A table of net spin moment per atom and work function for films that contain aluminium

The table below gives the net spin moment per atom and work function for 13 films that contain aluminium. All numbers come from PBEsol calculations run in the unnamed plane-wave code.

```json
[
  {"crystal": "TiAlFe2(110)", "crystal structure": "–", "film": "8 Å, Ti at the surface", "net moment per atom (μB)": 0.258, "work function (eV)": 4.9},
  {"crystal": "AlIn2Fe4(001)", "crystal structure": "–", "film": "10 Å, In at the surface", "net moment per atom (μB)": 1.194, "work function (eV)": 4.0},
  {"crystal": "AlCo2(11-20)", "crystal structure": "P-3m1", "film": "5.9 Å", "net moment per atom (μB)": 0.723, "work function (eV)": 4.9},
  {"crystal": "TiAlAg2(110)", "crystal structure": "–", "film": "8 Å, Ti at the surface", "net moment per atom (μB)": 0.310, "work function (eV)": 4.3},
  {"crystal": "Al3Co3Cu3Ir(11-20)", "crystal structure": "–", "film": "8 Å, Co at the surface", "net moment per atom (μB)": 0.428, "work function (eV)": 4.6},
  {"crystal": "Al3Fe2(001)", "crystal structure": "I4/mmm", "film": "7.1 Å", "net moment per atom (μB)": 0.000, "work function (eV)": 3.3},
  {"crystal": "AlGa2Fe4(001)", "crystal structure": "–", "film": "10 Å, Ga at the surface", "net moment per atom (μB)": 1.157, "work function (eV)": 4.1},
  {"crystal": "MnAl(101)", "crystal structure": "P4/mmm", "film": "8.5 Å", "net moment per atom (μB)": 1.215, "work function (eV)": 4.7},
  {"crystal": "AlCoCu(110)", "crystal structure": "I4mm", "film": "4.0 Å", "net moment per atom (μB)": 0.361, "work function (eV)": 4.5},
  {"crystal": "AlFe3(111)", "crystal structure": "Cu3Au type", "film": "6.2 Å", "net moment per atom (μB)": 1.581, "work function (eV)": 5.0},
  {"crystal": "Al2CoAg(110)", "crystal structure": "P4/mmm", "film": "8.1 Å", "net moment per atom (μB)": 0.013, "work function (eV)": 4.8},
  {"crystal": "Al4GaCo5(110)", "crystal structure": "P4/mmm", "film": "4.0 Å", "net moment per atom (μB)": 0.298, "work function (eV)": 4.7},
  {"crystal": "Y2Mn2AlSb(010)", "crystal structure": "Amm2", "film": "7.9 Å", "net moment per atom (μB)": 0.827, "work function (eV)": 3.4}
]
```

The work function does not show a clear connection to the net spin moment per atom here. The 5 crystals that contain cobalt have a mean net spin moment per atom of 0.365 μB. The other crystals have a mean net spin moment per atom of 0.818 μB. The largest net spin moment per atom in the table belongs to AlFe3(111) (1.581 μB). The smallest net spin moment per atom belongs to Al3Fe2(001) (0.000 μB).